**Ionisation energy, electron affinity and band gap for a set of films that contain oxygen**

This table contains 10 films that contain oxygen and their ionisation energy, electron affinity and band gap, each calculated with PBEsol in Quantum ESPRESSO 7.5. Structural relaxation preceded these calculations and was carried out with PBE.

```
crystal	crystal structure	film	ionisation energy (eV)	electron affinity (eV)	band gap (eV)
HfSiO4(001)	I4_1/a	10.5 Å	7.470	2.87	4.60
SiO2(100)	rutile	10.6 Å	8.575	4.04	4.53
HfGeO4(001)	I4_1/a	5.3 Å	7.408	4.17	3.23
ScTaO4(001)	P2/c	7.7 Å	6.519	3.53	2.99
RbAlO2(010)	Pna2_1	8.0 Å	4.619	1.85	2.77
CdSO4(100)	Pmn2_1	13.2 Å	7.614	4.95	2.66
LiNO2(100)	Imm2	9.9 Å	6.368	3.82	2.55
Ta2O5(110)	Cmmm	14.9 Å	6.521	4.23	2.29
ZrO2(010)	–	8 Å, Zr at the surface	3.742	1.59	2.15
In2O3(0001)	R-3c	4.9 Å	5.685	4.57	1.12
```

- The largest band gap in the table belongs to HfSiO4(001), at 4.60 eV. The smallest band gap belongs to In2O3(0001), at 1.12 eV.
- The band gap and the ionisation energy generally rise together across the table.
- The tendency does not hold for RbAlO2(010) and Ta2O5(110). The band gap of RbAlO2(010) is larger, 2.77 eV against 2.29 eV, but its ionisation energy, 4.619 eV, is lower than that of Ta2O5(110), 6.521 eV.